The following table lists 11 crystals of space group C2 together with their bulk modulus and maximum zone-centre phonon frequency without LO shift, values that were obtained from SevenNet-l3i5 calculations carried out in SevenNet 0.13.0. Whereas the other quantities were calculated, the mean atomic mass is obtained directly from the formula of each crystal. Calculations like these leave open whether all of the crystals can be produced, and a number of them have so far existed only on paper.

```json
[
  {"crystal": "AlInHgTe2Se2", "bulk modulus (GPa)": 25.3, "max. phonon at Γ, no LO shift (cm⁻¹)": 328.31, "mean atomic mass (u)": 107.93},
  {"crystal": "Au2AsPO8", "bulk modulus (GPa)": 25.9, "max. phonon at Γ, no LO shift (cm⁻¹)": 952.22, "mean atomic mass (u)": 52.32},
  {"crystal": "SiGeS2O2", "bulk modulus (GPa)": 30.4, "max. phonon at Γ, no LO shift (cm⁻¹)": 992.12, "mean atomic mass (u)": 32.81},
  {"crystal": "HfSi5Ge6", "bulk modulus (GPa)": 73.3, "max. phonon at Γ, no LO shift (cm⁻¹)": 361.20, "mean atomic mass (u)": 62.89},
  {"crystal": "TiCoSi3Ge", "bulk modulus (GPa)": 144.1, "max. phonon at Γ, no LO shift (cm⁻¹)": 451.74, "mean atomic mass (u)": 43.95},
  {"crystal": "Si2GeSn3N8", "bulk modulus (GPa)": 149.8, "max. phonon at Γ, no LO shift (cm⁻¹)": 886.44, "mean atomic mass (u)": 42.64},
  {"crystal": "LuYTa2O8", "bulk modulus (GPa)": 151.4, "max. phonon at Γ, no LO shift (cm⁻¹)": 793.98, "mean atomic mass (u)": 62.81},
  {"crystal": "LuScSi2O7", "bulk modulus (GPa)": 153.0, "max. phonon at Γ, no LO shift (cm⁻¹)": 1065.08, "mean atomic mass (u)": 35.28},
  {"crystal": "ScGaSi2O7", "bulk modulus (GPa)": 157.0, "max. phonon at Γ, no LO shift (cm⁻¹)": 1091.33, "mean atomic mass (u)": 25.71},
  {"crystal": "ScAlSi2O7", "bulk modulus (GPa)": 166.4, "max. phonon at Γ, no LO shift (cm⁻¹)": 1060.82, "mean atomic mass (u)": 21.83},
  {"crystal": "YSc4AlN6", "bulk modulus (GPa)": 197.7, "max. phonon at Γ, no LO shift (cm⁻¹)": 656.81, "mean atomic mass (u)": 31.65}
]
```

The highest bulk modulus in the table is found for YSc4AlN6, namely 197.7 GPa, and the lowest for AlInHgTe2Se2, namely 25.3 GPa. The bulk modulus and the mean atomic mass tend to run in opposite directions here: a higher bulk modulus usually goes together with a lower mean atomic mass. An exception can be seen in LuYTa2O8 compared with SiGeS2O2, since LuYTa2O8 has a higher bulk modulus (151.4 GPa as opposed to 30.4 GPa) but a higher mean atomic mass (62.81 u as opposed to 32.81 u). Another case runs against the trend. Although the bulk modulus of HfSi5Ge6 is higher than that of Au2AsPO8 (73.3 GPa versus 25.9 GPa), the mean atomic mass of HfSi5Ge6 is higher, at 62.89 u compared with 52.32 u.